The band gaps of 9 crystals that contain gallium were calculated with PBE+D3(BJ) in VASP and are gathered in the table that follows. The mean atomic mass in the table is not a calculated result but follows directly from the chemical formula.

| crystal | mean atomic mass (u) | band gap (eV) |
|---|---|---|
| GaSb3 (I4mm) | 109 | 0.0 |
| Ga3Sb (I4/mmm) | 83 | 0.0 |
| GaSe (P6_3/mmc) | 74 | 0.8 |
| Ga3Se (P4mm) | 72 | 0.0 |
| Ga3Se (Cu3Au type) | 72 | 0.0 |
| Ga4Se3S (Pmn2_1) | 68 | 1.0 |
| Ga8Se5S3 (Pm) | 66 | 1.1 |
| Ga8Se3S5 (Pm) | 60 | 1.3 |
| GaS (P6_3/mmc) | 51 | 1.6 |

- A mean band gap of 1.2 eV is found for the 4 crystals that contain sulfur, compared with 0.2 eV for all other entries.
- On the whole, the band gap runs against the mean atomic mass. Where the mean atomic mass is higher, the band gap is usually smaller.
- Compare GaSe with Ga3Se (P4mm). The former has the higher mean atomic mass, 74 u against 72 u, but its band gap is larger, 0.8 eV against 0.0 eV.